## Calculated minimum direct gap, formation energy and volume per atom for crystals of two elements

We calculated the minimum direct gap, formation energy and volume per atom of 10 crystals of two elements with WC in SIESTA 5.4.2, and the table collects the results. The mean atomic mass needs no calculation beyond the formula itself.

```
crystal,structure,minimum direct gap (eV),formation energy (eV/atom),mean atomic mass (u),volume per atom (Å³)
SnS,Pnma,0.7,-0.573,75.38,23.89
HfO2,P2_1/c,4.0,-3.699,70.16,11.38
WO3,P6/mmm,1.3,-2.219,57.96,15.11
BaC2,R-3m,1.9,0.148,53.78,18.53
Si7Ge9,Pm,0.2,0.022,53.14,21.94
SrO,P6_3/mmc,2.7,-2.889,51.81,19.95
GeO2,Fd-3m,2.1,-1.328,34.88,21.51
TiO2,P4_2/nmc,2.4,-3.235,26.62,9.69
SiO2,P6_222,5.8,-2.801,20.03,13.80
BeO,zinc blende,7.4,-2.811,12.51,6.93
```

Of all entries, BeO has the largest minimum direct gap (7.4 eV) and Si7Ge9 has the smallest (0.2 eV). A larger volume per atom tends to go with a smaller minimum direct gap in this table.

The tendency does not hold for SrO and WO3. Although SrO has the larger volume per atom, 19.95 Å³ compared with 15.11 Å³, its minimum direct gap of 2.7 eV is larger than the 1.3 eV of WO3. SiO2 and TiO2 also do not follow the rule. Judged by volume per atom, SiO2 ranks above TiO2 (13.80 Å³ against 9.69 Å³), whereas its minimum direct gap is larger than that of TiO2, at 5.8 eV compared with 2.4 eV. Of the crystals listed, 7 contain oxygen. Their mean minimum direct gap is 3.7 eV, compared with 0.9 eV for the others.